Calculations with r2SCAN in the unnamed plane-wave code gave the bulk modulus, product of resistivity and mean free path, maximum zone-centre phonon frequency without LO shift and Fermi velocity shown here. The table contains 12 crystals of space group P4mm.

\begin{tabular}{lrrrr}
\hline
crystal & bulk modulus (GPa) & resistivity × mean free path (×10⁻¹⁶ Ω m²) & max. phonon at Γ, no LO shift (cm⁻¹) & mean Fermi velocity (×10⁵ m/s) \\
\hline
TiTaAlRh & 168.57 & 14.622 & 306.9 & 3.04 \\
PtRhIr2 & 320.60 & 4.916 & 216.3 & 5.08 \\
TiTaAlRu & 158.91 & 8.966 & 292.7 & 2.62 \\
PtRhMo2 & 272.08 & 9.213 & 272.0 & 5.05 \\
TiMoGe2 & 161.07 & 11.933 & 351.3 & 5.50 \\
AlCuIrRu & 233.55 & 10.040 & 336.8 & 2.89 \\
TaCuW2 & 250.96 & 19.708 & 208.8 & 3.84 \\
Cu2PtRh & 210.78 & 7.269 & 244.4 & 2.96 \\
TaW2Mo & 278.12 & 8.908 & 251.5 & 7.62 \\
TiTaW2 & 212.37 & 6.156 & 276.1 & 4.27 \\
PtRhRu2 & 302.75 & 4.546 & 220.9 & 5.01 \\
TiWGe2 & 168.60 & 11.761 & 343.4 & 5.23 \\
\hline
\end{tabular}

As a rule, a higher bulk modulus comes with a lower maximum zone-centre phonon frequency without LO shift. The trend is clear but not strict. TiWGe2 and TiTaAlRu go against this tendency. TiWGe2 has the higher bulk modulus of the two (168.60 GPa against 158.91 GPa). Yet its maximum zone-centre phonon frequency without LO shift is higher (343.4 cm⁻¹ against 292.7 cm⁻¹). The highest bulk modulus in the table belongs to PtRhIr2, at 320.60 GPa. The lowest belongs to TiTaAlRu, at 158.91 GPa.